Crystals of 5 elements: calculated Young's modulus, transverse speed of sound, Poisson's ratio and bulk modulus

Calculations with tblite 0.8.0 at the GFN1-xTB level yielded the Young's modulus, transverse speed of sound, Poisson's ratio and bulk modulus reported below for 14 crystals of 5 elements.

| crystal | structure | Young's modulus (GPa) | transverse speed of sound (km/s) | Poisson's ratio | bulk modulus (GPa) |
|---|---|---|---|---|---|
| Al3Ga2InAs4P2 | P1 | 63 | 2.4 | 0.307 | 54.3 |
| Al2Ga4SbAs3P2 | Cm | 76 | 2.6 | 0.300 | 63.2 |
| Al2Ga2SbAs2P | P2 | 70 | 2.5 | 0.317 | 63.9 |
| AlGa2In3As3P3 | P31m | 68 | 2.3 | 0.324 | 64.4 |
| Al2Ga2SbAs2P | Aem2 | 70 | 2.5 | 0.318 | 64.4 |
| Al4Ga2SbAs4P | C222 | 72 | 2.5 | 0.315 | 65.2 |
| AlGa3In2As3P3 | P1 | 76 | 2.5 | 0.307 | 65.9 |
| Al2Ga2SbAsP2 | C2 | 80 | 2.7 | 0.303 | 67.6 |
| Al4GaInAs2P4 | C2 | 77 | 2.9 | 0.313 | 68.4 |
| Al6Ga4In2As3P9 | P1 | 80 | 2.9 | 0.306 | 68.7 |
| AlGa3InAsP4 | Cm | 90 | 3.0 | 0.282 | 69.3 |
| AlGa3In2AsP5 | P1 | 85 | 2.8 | 0.297 | 70.2 |
| ScAlGa2In4N8 | C2 | 90 | 2.4 | 0.325 | 85.4 |
| ScAlGa6In4N12 | Cm | 100 | 2.6 | 0.316 | 90.6 |

The highest Poisson's ratio in the table is found for ScAlGa2In4N8, at 0.325, and the lowest for AlGa3InAsP4, at 0.282. The transverse speed of sound tends to decrease as the Poisson's ratio increases, so that crystals whose Poisson's ratio is higher mostly show a lower transverse speed of sound. For Al4GaInAs2P4 and Al2Ga4SbAs3P2 the tendency does not hold. With 0.313, the Poisson's ratio of Al4GaInAs2P4 is higher than the 0.300 of Al2Ga4SbAs3P2, yet its transverse speed of sound, 2.9 km/s, is higher than 2.6 km/s. A further exception concerns ScAlGa6In4N12 and Al3Ga2InAs4P2: although ScAlGa6In4N12 has the higher Poisson's ratio (0.316 against 0.307), its transverse speed of sound of 2.6 km/s is higher than the 2.4 km/s found for Al3Ga2InAs4P2.